A table of computed Poisson's ratio, elastic constant C44 and formation energy for crystals that contain yttrium

We calculated the Poisson's ratio, elastic constant C44 and formation energy of 12 crystals that contain yttrium with SevenNet-l3i5. The runs were done in SevenNet. The table below collects the results.

```
crystal                   Poisson's ratio  C44 (GPa)  formation energy (eV/atom)
LuY2ScO6 (R3)                        0.27         55                      -3.545
LaLuYScO6 (R3)                       0.29         41                      -3.472
Y2ScAlO6 (R3)                        0.32         70                      -3.315
YAlO3 (cubic perovskite)             0.24        139                      -3.193
YGaO3 (P6_3cm)                       0.31         96                      -2.715
YMg4NbO8 (I-4)                       0.35         34                      -2.642
YAsO4 (I4_1/amd)                     0.32         56                      -2.365
Y4SbAsS3 (P-6m2)                     0.36         27                      -1.505
La3YO (Pm-3m)                        0.37         13                      -1.107
Y6O (P-31m)                          0.40          4                      -0.994
YGaN2 (P3m1)                         0.38         22                      -0.826
YTi3N (Pm-3m)                        0.39         20                      -0.595
```

Crystals with a higher formation energy tend to have a higher Poisson's ratio. The trend is not strict. YAlO3 and LaLuYScO6 run against this trend. YAlO3 has the higher formation energy (-3.193 eV/atom against -3.472 eV/atom). Yet its Poisson's ratio is lower (0.24 against 0.29). Among these crystals, the Poisson's ratio is highest for Y6O (0.40). It is lowest for YAlO3 (0.24).